**Shear modulus and formation energy of crystals that contain oxygen**

I calculated the shear modulus and formation energy of 11 crystals that contain oxygen with HSE06 in the unnamed code, and the table below lists the results.

| crystal | structure | shear modulus (GPa) | formation energy (eV/atom) |
|---|---|---|---|
| Zn2SiSnO6 | R3 | 112 | -1.8503 |
| Ba2ZrPdO6 | Fm-3m | 103 | -2.4280 |
| Ba2AlRuO6 | Fm-3m | 102 | -2.3281 |
| Sr2ZrPdO6 | Fm-3m | 100 | -2.4271 |
| TaNbGa2O8 | P2 | 90 | -2.4735 |
| TaNbIn2O8 | P2 | 74 | -2.3885 |
| ScSiO | R-3m | 74 | -2.1800 |
| LuTaO4 | Cmc2_1 | 70 | -3.2694 |
| Gd3GaO6 | R3 | 58 | -3.0399 |
| SrMnTeO6 | P312 | 55 | -1.8278 |
| BaSrCa2Sb2O | Imm2 | 25 | -1.7121 |

Of all entries, Zn2SiSnO6 comes out with the highest shear modulus (112 GPa), while BaSrCa2Sb2O has the lowest (25 GPa). Knowing the formation energy of a crystal in this table tells me little about its shear modulus.

Averaged over the 3 crystals that contain strontium, the shear modulus is 60 GPa. For the rest it is 85 GPa. I note that Zn2SiSnO6 and SrMnTeO6 share nearly the same formation energy (-1.8503 eV/atom, -1.8278 eV/atom) but differ clearly in shear modulus (112 GPa, 55 GPa).

Some of these crystals exist only on paper, and calculations like these do not show which of them can be made.